With PBEsol in GPAW 26.7.0, we calculate the density of states near the Fermi level and work function of 17 single layers and list them below.

| crystal | DOS within 0.2 eV of the Fermi level (states/eV per atom) | work function (eV) |
|---|---|---|
| SnCl5 | 0.8 | 6.9 |
| TiSnS4 | 0.1 | 6.3 |
| FeCuCl4 | 0.5 | 6.1 |
| Ta2PbS6 | 0.3 | 5.9 |
| TaMo3S8 | 0.3 | 5.8 |
| NbMoSe2S2 | 0.7 | 5.8 |
| TiMo2S6 | 0.2 | 5.7 |
| HfNbS4 | 0.4 | 5.5 |
| TiVSe2S2 | 0.6 | 5.3 |
| CrMoGe2S6 | 0.4 | 5.1 |
| ZrTiSnTe6 | 0.4 | 5.1 |
| MnFeP2S6 | 0.8 | 5.1 |
| Ta2Te3S | 0.7 | 5.1 |
| CrPbTe3 | 0.4 | 4.8 |
| HfVTe4 | 0.5 | 4.8 |
| Zn2TeSe | 0.3 | 4.7 |
| NiTe2 | 0.5 | 4.5 |

The work function does not follow the density of states near the Fermi level in any clear way across these crystals. The 6 crystals that contain tellurium have a mean work function of 4.8 eV, while the others average 5.8 eV.